## Calculated distance to the site's neighbours and maximum gap near the Fermi level of point defects in crystals that contain sulfur

For 10 point defects in crystals that contain sulfur, the distance to the site's neighbours and maximum gap near the Fermi level were calculated with rVV10, using the unnamed code, and are collected in the following table.

```
crystal     crystal structure                                          defect  mean distance to neighbours (Å)  max. gap near the Fermi level (eV)
GaS                      R-3m                      Sb-doped, cell of 52 atoms                           2.6064                                0.72
Mo4Te3Se4S                 Pm                       P-doped, cell of 24 atoms                           2.4208                                0.30
CdSn5S6                    Pm                      Al-doped, cell of 24 atoms                           2.3131                                0.63
SiS2                   P2_1/c                                        6.25% In                           2.4964                                2.79
Ge4TeSeS2                  Pm                                           25% N                           1.9615                                0.73
GeSb4Te6S               P-3m1                      Hf-doped, cell of 36 atoms                           2.9522                                0.40
ZrS3                   P2_1/m  12.5% V, +2% biaxial strain in the (001) plane                           2.5690                                0.83
GeS                      Pnma                                        6.25% Si                           2.5495                                0.49
WS2                  P6_3/mmc                      Nb-doped, cell of 24 atoms                           2.4705                                0.63
W4Se7S                     Pm                       P-doped, cell of 24 atoms                           2.4293                                0.57
```

The maximum gap near the Fermi level is largest for SiS2 with 6.25% In (2.79 eV) and smallest for P-doped Mo4Te3Se4S (0.30 eV). Within this table, the maximum gap near the Fermi level gives no clear indication of the distance to the site's neighbours. For Sb-doped GaS and Ge4TeSeS2 with 25% N, the maximum gap near the Fermi level is nearly the same, 0.72 eV against 0.73 eV. Their distances to the site's neighbours, however, are clearly different, 2.6064 Å against 1.9615 Å.